We calculated the density and mean nearest-neighbour distance of 13 crystals of space group P6_3/mmc with optB88-vdW, using VASP 6.6.1, and collected the results in this table. Unlike the other columns, the mean atomic mass is simply worked out from each formula.

```
crystal	density (g/cm³)	mean nearest-neighbour distance (Å)	mean atomic mass (u)
LiB	1.361	1.9347	8.88
NaB	1.879	2.1394	16.90
Si	2.282	2.3630	28.09
YAlO3	4.578	1.9410	32.78
CrMoN2	8.018	2.0715	43.99
NbMoN2	8.499	2.1859	54.22
AgB	7.517	2.0534	59.34
SnS2	4.399	2.6527	60.94
Ge	4.953	2.5054	72.63
WN	15.900	2.1828	98.92
MoTe2	7.415	2.7455	117.05
Sn	5.406	2.8679	118.71
TaPd3	13.357	2.7496	125.05
```

At 2.8679 Å, the mean nearest-neighbour distance of Sn is the largest mean nearest-neighbour distance here. The smallest mean nearest-neighbour distance is that of LiB, at 1.9347 Å. There is a general tendency here: the mean atomic mass is mostly higher where the mean nearest-neighbour distance is larger. Si and AgB go against the trend. With 2.3630 Å against 2.0534 Å, Si has the larger mean nearest-neighbour distance, yet its mean atomic mass of 28.09 u is lower than the 59.34 u of AgB.